**Calculated formation energy and c-axis phonon-limited electron mobility at 300 K: crystals of three elements**

The table below collects the formation energy and c-axis phonon-limited electron mobility at 300 K for 10 crystals of three elements, computed with r2SCAN+D3(BJ) in VASP 6.6.1. For the mobility, the bands were fitted to HSE06 in VASP, and the electron–phonon couplings come from a GGA in Quantum ESPRESSO. As for the mean atomic mass, that's read straight off the formula rather than computed.

\begin{tabular}{lrrr}
\hline
crystal & mean atomic mass (u) & formation energy (eV/atom) & c-axis phonon-limited electron mobility at 300 K (cm²/(V s)) \\
\hline
In2TeSe (R3m) & 109 & -0.54 & 1964 \\
In2SeS (R3m) & 85 & -0.70 & 910 \\
WTeS (R3m) & 114 & -0.47 & 280 \\
MoSeS (R3m) & 69 & -0.90 & 113 \\
Al2SeS (R3m) & 41 & -0.92 & 107 \\
Ga2SeS (R3m) & 63 & -0.74 & 104 \\
Al2TeSe (R3m) & 65 & -0.58 & 48 \\
HfSnS4 (P-3m1) & 71 & -1.24 & 35 \\
HfPtS4 (P-3m1) & 84 & -1.20 & 4 \\
ZrHfS4 (P-3m1) & 66 & -1.88 & 4 \\
\hline
\end{tabular}

On the whole, c-axis phonon-limited electron mobility at 300 K and formation energy go up together, in the sense that crystals whose c-axis phonon-limited electron mobility at 300 K is higher mostly have a higher formation energy. Take MoSeS and Al2TeSe, though. The c-axis phonon-limited electron mobility at 300 K of MoSeS is higher, 113 cm²/(V s) to 48 cm²/(V s), but its formation energy, at -0.90 eV/atom, is lower than the -0.58 eV/atom of Al2TeSe. Averaging the c-axis phonon-limited electron mobility at 300 K over the 3 crystals that contain tellurium gives 764 cm²/(V s). Over the others it gives 182 cm²/(V s).